# Maximum atomic spin moment and gap between filled and empty levels computed for point defects in crystals that contain oxygen

This table lists the maximum atomic spin moment and gap between filled and empty levels of 19 point defects in crystals that contain oxygen, calculated with PBE+D3 in CP2K. Before the present calculations, each structure was relaxed with PBEsol.

| crystal | crystal structure | defect | max. spin moment of an atom (μB) | gap between filled and empty levels (eV) |
|---|---|---|---|---|
| CaMgSi2O6 | C2/c | Cu-doped, cell of 40 atoms | 0.786 | 2.024 |
| SnSiO4 | P2 | 4.17% N | 0.757 | 0.985 |
| GeTe2O6 | P2_1/c | 8.33% F | 0.833 | 0.756 |
| Al2O3 | R-3c | Ge-doped, cell of 40 atoms | 0.620 | 0.387 |
| Mg3Zn2HgO6 | C2 | N-doped, cell of 36 atoms | 0.692 | 0.387 |
| Mg4ZnO5 | Immm | N-doped, cell of 50 atoms | 0.588 | 0.206 |
| GaInO3 | Cm | In vacancy (4-fold site), cell of 29 atoms | 0.889 | 0.201 |
| SiO2 | P4_12_12 | B-doped, cell of 24 atoms | 0.253 | 0.189 |
| MgZnSi2O6 | R3 | Sb-doped, cell of 40 atoms | 0.398 | 0.146 |
| Si2GeO6 | C2 | Li interstitial, cell of 37 atoms | 0.784 | 0.116 |
| CaIn2O4 | spinel | Ca vacancy, cell of 27 atoms | 0.509 | 0.116 |
| InGaZnO4 | R3m | Zn vacancy, cell of 27 atoms | 0.500 | 0.059 |
| LiAlSn2O6 | R3 | Sn vacancy (site 1 of 2), cell of 39 atoms | 0.667 | 0.000 |
| Zn2CuAs2O8 | P-1 | P-doped, cell of 26 atoms | 0.000 | 0.000 |
| CdHClO | P6_3mc | Ag-doped, cell of 32 atoms | 0.390 | 0.000 |
| AlInO3 | R3c | Pb-doped, cell of 40 atoms | 0.435 | 0.000 |
| Si2SnO6 | C2 | Ga-doped, cell of 36 atoms | 0.182 | 0.000 |
| AlGaIn2O6 | R3 | Cd-doped, cell of 40 atoms | 0.123 | 0.000 |
| MgAlInO4 | R3m | Mg-on-Al antisite, cell of 28 atoms | 0.151 | 0.000 |

As a tendency, the gap between filled and empty levels is larger for crystals whose maximum atomic spin moment is larger. The Sn vacancy in LiAlSn2O6 and B-doped SiO2 run against the tendency: with a maximum atomic spin moment of 0.667 μB against 0.253 μB, the Sn vacancy in LiAlSn2O6 has the larger maximum atomic spin moment, whereas its gap between filled and empty levels, 0.000 eV against 0.189 eV, is smaller.